This brief covers 16 films that contain barium. Their density of states near the Fermi level, surface energy and band gap, as listed in the table, were calculated with PBE in GPAW 26.7.0.

```
crystal          crystal structure    film  DOS within 0.2 eV of the Fermi level (states/eV per atom)  surface energy (J/m²)  band gap (eV)
Ba4BiSb(100)                  I4mm  10.7 Å                                                       0.66                  0.322           0.00
BaPtAs(001)                  P2_13  13.6 Å                                                       0.45                  0.635           0.00
BaNi2As2(100)               I4/mmm   8.3 Å                                                       0.87                  0.632           0.00
Ba2ScAsC(11-20)              P-6m2   6.3 Å                                                       0.71                  0.291           0.00
BaCuSbF(100)                P4/nmm   4.5 Å                                                       0.35                  0.369           0.00
BaCoNiAs2(100)               I-4m2   4.0 Å                                                       0.71                  0.707           0.00
BaNi2P2(100)                I4/mmm   4.0 Å                                                       0.45                  0.720           0.00
Ba2N(11-20)                   R-3m  10.1 Å                                                       0.45                  0.286           0.00
BaNa9(11-20)                 P-6m2   5.8 Å                                                       0.65                  0.216           0.00
BaCu(10-10)               P6_3/mmc   7.7 Å                                                       0.82                  0.567           0.00
BaCuRuAs2(100)               I-4m2   6.2 Å                                                       0.43                  0.694           0.00
BaScSiGe(010)                 Amm2   8.5 Å                                                       0.94                  0.948           0.00
Ba3SrBi2(100)                 Immm   8.0 Å                                                       0.69                  0.399           0.00
BaPtGe(001)                  P2_13  10.3 Å                                                       0.57                  0.844           0.00
BaPtSb(11-20)                P-6m2  11.5 Å                                                       0.68                  0.680           0.00
BaPd2As2(100)               I4/mmm   6.8 Å                                                       0.58                  0.683           0.00
```

Within this set, the density of states near the Fermi level shows no consistent dependence on the surface energy. BaPtAs(001) (surface energy 0.635 J/m², density of states near the Fermi level 0.45 states/eV per atom) and BaNi2As2(100) (surface energy 0.632 J/m², density of states near the Fermi level 0.87 states/eV per atom) are nearly matched in the first property and distinct in the second.